### Calculated minimum direct gaps for crystals of two elements

We calculated the minimum direct gaps of 8 crystals of two elements with PBE+D3(BJ) in Quantum ESPRESSO 7.5, and the table collects the results. Before these calculations, the crystal structures had been relaxed with LDA. Unlike the other columns, the mean atomic mass comes directly from the formula, not from the calculations.

| crystal | minimum direct gap (eV) | mean atomic mass (u) |
|---|---|---|
| SrSe (rock salt) | 2.66 | 83.30 |
| CdS (P6_3mc) | 1.20 | 72.23 |
| SnS2 (I-42d) | 1.65 | 60.94 |
| SnO2 (I4_1/amd) | 2.21 | 50.24 |
| ZnS (P6_3mc) | 2.37 | 48.72 |
| GeS2 (I-42d) | 2.67 | 45.58 |
| BP (wurtzite) | 2.76 | 20.89 |
| MgO (rock salt) | 5.13 | 20.15 |

The minimum direct gap ranges from 1.20 eV for CdS to 5.13 eV for MgO. The minimum direct gap and the mean atomic mass tend to move in opposite directions: a larger minimum direct gap usually means a lower mean atomic mass.

For SrSe and SnS2, the minimum direct gap is 2.66 eV and 1.65 eV, and the mean atomic mass is 83.30 u and 60.94 u. Here the crystal with the larger minimum direct gap has the higher mean atomic mass, against the tendency. The minimum direct gap is 2.66 eV for SrSe and 2.67 eV for GeS2, nearly the same. The mean atomic mass, however, is 83.30 u for SrSe and 45.58 u for GeS2. A mean minimum direct gap of 1.97 eV holds for the 4 crystals that contain sulfur, against 3.19 eV for the rest.